# Comparison of band gaps across crystals of space group P3_221

The values of band gaps shown here for 10 crystals of space group P3_221 come from HSE06 calculations carried out in VASP. The geometries used here come from an earlier relaxation with r2SCAN. No calculation is needed for the mean atomic mass, which is fixed by the chemical formula.

```
crystal  mean atomic mass (u)  band gap (eV)
HgTe                      164            1.2
HgSe                      140            1.7
Se                         79            1.8
HgS                       116            2.5
SiSe2                      62            2.6
S                          32            3.3
SnO2                       50            3.4
SiS2                       31            3.6
TiO2                       27            5.0
SiO2                       20            7.8
```

The band gap is largest for SiO2 and smallest for HgTe, at 7.8 eV and 1.2 eV respectively. Crystals with a higher mean atomic mass mostly show a smaller band gap, with some exceptions. One exception is HgS against Se: HgS has the higher mean atomic mass (116 u against 79 u), yet its band gap is larger, at 2.5 eV compared with 1.8 eV. Averaged over the 3 entries that contain oxygen, the band gap comes to 5.4 eV, against 2.4 eV for the remaining crystals.